I have now computed maximum atomic spin moment and maximum gap near the Fermi level for 8 point defects in crystals that contain strontium with PBE, running Quantum ESPRESSO, and the results are collected in the following table.

\begin{tabular}{lrrrr}
\hline
crystal & crystal structure & defect & max. spin moment of an atom (μB) & max. gap near the Fermi level (eV) \\
\hline
Sr3Ti2O7 & I4/mmm & 14.3\% N & 0.57 & 0.875 \\
Sr4Se3S & R-3m & Bi-doped, cell of 32 atoms & 0.36 & 1.335 \\
Sr3P2O8 & R-3m & Sr vacancy (6-fold site), cell of 51 atoms & 0.10 & 5.426 \\
BaSrF4 & R-3m & Sr vacancy, cell of 23 atoms & 0.20 & 6.857 \\
SrZrO3 & cubic perovskite & 4.17\% N & 0.46 & 2.747 \\
Sr2Ta2O7 & Fd-3m & Sr vacancy, cell of 43 atoms & 0.58 & 2.484 \\
SrTi2PbO6 & Pmm2 & 8.33\% N & 0.53 & 1.118 \\
SrMgF4 & Cmc2\_1 & Na-doped, cell of 24 atoms & 0.15 & 6.765 \\
\hline
\end{tabular}

I find the largest maximum gap near the Fermi level for the Sr vacancy in BaSrF4, at 6.857 eV, and the smallest maximum gap near the Fermi level for Sr3Ti2O7 with 14.3% N, at 0.875 eV. I see a general tendency for a larger maximum atomic spin moment to go with a smaller maximum gap near the Fermi level.

I note an exception in the Sr vacancy in BaSrF4 compared with the Sr vacancy in Sr3P2O8: its maximum atomic spin moment is larger (0.20 μB versus 0.10 μB), while its maximum gap near the Fermi level is larger (6.857 eV versus 5.426 eV). The same kind of exception appears for the Sr vacancy in Sr2Ta2O7 and SrTi2PbO6 with 8.33% N. With 0.58 μB, the maximum atomic spin moment of the Sr vacancy in Sr2Ta2O7 is larger than the 0.53 μB of SrTi2PbO6 with 8.33% N, yet the maximum gap near the Fermi level of the Sr vacancy in Sr2Ta2O7, 2.484 eV, is larger than that of SrTi2PbO6 with 8.33% N, 1.118 eV. For the 5 entries that contain oxygen, I get a mean maximum gap near the Fermi level of 2.530 eV. The other crystals give a mean of 4.986 eV.